Calculated values of band gaps for crystals that contain germanium

Using HSE03 in VASP 6.6.1, we calculated the band gaps of 12 crystals that contain germanium, which the table below summarizes. The crystal structures had been relaxed with rev-vdW-DF2 before these calculations. The mean atomic mass follows from the formula alone and does not depend on the calculations.

```
crystal	structure	band gap (eV)	mean atomic mass (u)
MgGeO2	P4/nmm	1.87	32.2
GeS	Pnma	1.51	52.3
GeSnO2	P4/nmm	1.35	55.8
Ge3SnS4	Pm	1.33	58.1
GeBi4Te7	P-3m1	0.64	150.1
Ge3TeSeS	P3m1	0.61	76.1
GeSn5O6	P4mm	0.54	63.5
GeSn3Se5S3	P3m1	0.49	76.6
GeSnBi2Te5	R3m	0.38	138.6
Ge2Sb2Te5	P-3m1	0.35	114.1
GeSnSb2Te5	R3m	0.21	119.2
ScGaGe2Te5	P3m1	0.00	99.8
```

Where the band gap is larger, the mean atomic mass is usually lower. GeBi4Te7 departs from this trend. Its band gap is larger than that of ScGaGe2Te5 (0.64 eV against 0.00 eV), yet its mean atomic mass is higher (150.1 u against 99.8 u). The band gap is largest for MgGeO2 (1.87 eV) and smallest for ScGaGe2Te5 (0.00 eV). Whether each of these crystals can be synthesised is not established by such calculations. Some of them exist only on paper.